**Change in volume per atom, distance to the site's neighbours and substitution energy of nitrogen-doped crystals**

This table covers 13 nitrogen-doped crystals. Listed are change in volume per atom, distance to the site's neighbours and substitution energy, calculated at the MACE-MPA-0 level with MACE.

<table>
<tr><th>crystal</th><th>crystal structure</th><th>defect</th><th>change in volume (%)</th><th>mean distance to neighbours (Å)</th><th>substitution energy (eV)</th></tr>
<tr><td>LaBO3</td><td>P2_1/m</td><td>N-doped, cell of 30 atoms</td><td>1.6</td><td>1.43</td><td>4.7</td></tr>
<tr><td>Al2O3</td><td>R-3</td><td>N-doped, cell of 40 atoms</td><td>0.5</td><td>1.90</td><td>5.1</td></tr>
<tr><td>Ba3ZrSn2O9</td><td>P4/mmm</td><td>N-doped, cell of 30 atoms</td><td>0.3</td><td>2.10</td><td>4.7</td></tr>
<tr><td>LaTaO4</td><td>Cmc2_1</td><td>N-doped, cell of 24 atoms</td><td>0.3</td><td>1.97</td><td>4.6</td></tr>
<tr><td>Ba2ZrSnO6</td><td>Fm-3m</td><td>N-doped, cell of 40 atoms</td><td>0.2</td><td>2.08</td><td>4.8</td></tr>
<tr><td>BaSrRu2O6</td><td>Amm2</td><td>N-doped, cell of 30 atoms</td><td>0.1</td><td>1.81</td><td>2.4</td></tr>
<tr><td>Zr3O</td><td>P6_322</td><td>N-doped, cell of 24 atoms</td><td>0.0</td><td>2.27</td><td>2.2</td></tr>
<tr><td>TaSiC2</td><td>P3m1</td><td>N-doped, cell of 48 atoms</td><td>−0.3</td><td>1.99</td><td>−1.0</td></tr>
<tr><td>TiTa3Al2C2</td><td>P3m1</td><td>N-doped, cell of 32 atoms</td><td>−0.4</td><td>2.18</td><td>−0.3</td></tr>
<tr><td>CuO</td><td>P4_2/mmc</td><td>N-doped, cell of 32 atoms</td><td>−0.7</td><td>1.90</td><td>2.9</td></tr>
<tr><td>YSc3B8</td><td>P6/mmm</td><td>N-doped, cell of 24 atoms</td><td>−0.7</td><td>1.79</td><td>1.3</td></tr>
<tr><td>Hf8C5</td><td>R-3m</td><td>N-doped, cell of 26 atoms</td><td>−0.9</td><td>2.30</td><td>−1.9</td></tr>
<tr><td>TiSiC2</td><td>P6_3mc</td><td>N-doped, cell of 32 atoms</td><td>−1.0</td><td>1.92</td><td>−3.1</td></tr>
</table>

N-doped Al2O3 has the highest substitution energy, 5.1 eV, and N-doped TiSiC2 the lowest, −3.1 eV. Substitution energy and change in volume per atom tend to rise together: where substitution energy is higher, change in volume per atom is usually larger. N-doped CuO and N-doped TaSiC2 run against this tendency. N-doped CuO has the higher substitution energy, 2.9 eV against −1.0 eV, yet its change in volume per atom is smaller: −0.7 % against −0.3 %. Mean substitution energy is −1.6 eV for the 4 crystals that contain carbon and 3.6 eV for the rest.